**On the band gaps of crystals of two elements**

For 12 crystals of two elements, the band gaps were calculated with PBEsol+D3(BJ) using GPAW, and the results are gathered in the following table. The calculations start from crystal structures that had already been relaxed with PBE+D3(BJ). The mean atomic mass requires no calculation, since it is fixed by the chemical formula alone.

| crystal | mean atomic mass (u) | band gap (eV) |
|---|---|---|
| KI3 (I4/mmm) | 104.9 | 0.000 |
| TeO2 (Pbca) | 53.2 | 1.919 |
| CdI2 (P3m1) | 122.1 | 2.322 |
| PbI2 (CdI2 type) | 153.7 | 2.062 |
| CuTe (Pmmn) | 95.6 | 0.000 |
| CdI2 (P-3m1) | 122.1 | 2.085 |
| CdTe5 (Pmna) | 125.1 | 0.000 |
| SiSe2 (CdI2 type) | 62.0 | 0.345 |
| GaN (rock salt) | 41.9 | 0.482 |
| CuBr2 (C2/m) | 74.5 | 0.000 |
| SnSe2 (CdI2 type) | 92.2 | 0.267 |
| SeS2 (C2) | 47.7 | 1.303 |

Averaging the band gap separately gives 1.617 eV for the 4 crystals that contain iodine and 0.539 eV for the rest of the table. The band gap offers little guidance as to the mean atomic mass here, since the two show no clear connection across the table.